## Calculated maximum gap near the Fermi level, change in volume per atom and distance to the site's neighbours for point defects in crystals that contain aluminium

The unnamed code was used to calculate the maximum gap near the Fermi level, change in volume per atom and distance to the site's neighbours of 9 point defects in crystals that contain aluminium with r2SCAN+D3(BJ), and the results were entered in the table.

```
crystal,crystal structure,defect,max. gap near the Fermi level (eV),change in volume (%),mean distance to neighbours (Å)
Al2Ga2SnO8,C2/m,4.17% Cl,3.32,4.8,2.4184
Al4Bi2O9,Pbam,"S-doped, cell of 30 atoms",2.85,4.0,2.3034
LaAlO3,R-3c,"In-doped, cell of 40 atoms",4.68,3.9,2.0784
ScAlGa2In2N6,Cm,"Se-doped, cell of 36 atoms",1.53,3.9,2.5375
ZnAl2O4,spinel,12.5% Se,2.73,2.0,2.1410
Ga3AlN4,P3m1,"O-doped, cell of 32 atoms",2.46,1.2,1.9983
AlP,zinc blende,"V-doped, cell of 54 atoms",1.14,0.1,2.3767
Al2AsP,P3m1,"S-doped, cell of 48 atoms",1.34,-0.4,2.4426
AlB2PN2,Cm,5% O,0.77,-1.8,1.4157
```

The crystals with the larger change in volume per atom generally also had the larger maximum gap near the Fermi level. Compared with In-doped LaAlO3, S-doped Al4Bi2O9 had a larger change in volume per atom, 4.0 % against 3.9 %, but a smaller maximum gap near the Fermi level, 2.85 eV against 4.68 eV, contrary to the tendency. Divided into the 3 crystals that contain phosphorus and the remaining ones, the table gave mean values of change in volume per atom of -0.7 % and 3.3 %. Al2Ga2SnO8 with 4.17% Cl showed the largest change in volume per atom in the table (4.8 %), while the smallest change in volume per atom, -1.8 %, was found for AlB2PN2 with 5% O.